### Single layers: computed mean nearest-neighbour distance and maximum atomic spin moment

The table lists mean nearest-neighbour distance and maximum atomic spin moment for 8 single layers, calculated at the PBE+D3(BJ) level with GPAW 26.7.0.

| crystal | mean nearest-neighbour distance (Å) | max. spin moment of an atom (μB) |
|---|---|---|
| ScCuAsCl | 2.48 | 0.251 |
| ZrVAs2Cl2 | 2.50 | 1.029 |
| CrWGe2Te6 | 2.61 | 2.769 |
| VAlSe4 | 2.49 | 0.183 |
| Fe2AsI | 2.50 | 2.397 |
| NiICl | 2.54 | 1.367 |
| TiCl3 | 2.42 | 0.740 |
| Hf2VSe2S4 | 2.49 | 1.091 |

In general, the mean nearest-neighbour distance is larger where the maximum atomic spin moment is larger. The tendency does not hold for TiCl3 and VAlSe4. With a larger maximum atomic spin moment (0.740 μB against 0.183 μB), TiCl3 still has a smaller mean nearest-neighbour distance (2.42 Å against 2.49 Å). The mean nearest-neighbour distance ranges from 2.42 Å for TiCl3 to 2.61 Å for CrWGe2Te6.